Calculations with PET-OMAD-S in UPET provided the bulk modulus and volume per atom of 7 crystals of space group P2, which are summarized in the table below.

```
crystal       bulk modulus (GPa)  volume per atom (Å³)
ZrTiTaSi6                  145.1                14.771
Zn2Cd2TeSe2S                55.0                25.648
HfTiWSi6                   161.2                14.239
TiNbWSi6                   170.0                13.791
CuAu3Sn2Sb2                 89.5                21.777
CdHgW2O8                   118.8                12.766
TaAl2SbO8                  206.6                10.057
```

There is a general tendency for the volume per atom to be smaller in crystals whose bulk modulus is higher. An exception is found in HfTiWSi6 and CdHgW2O8. The bulk modulus is 161.2 GPa for HfTiWSi6 and 118.8 GPa for CdHgW2O8, so HfTiWSi6 has the higher bulk modulus, while its volume per atom, 14.239 Å³, is larger than that of CdHgW2O8, 12.766 Å³.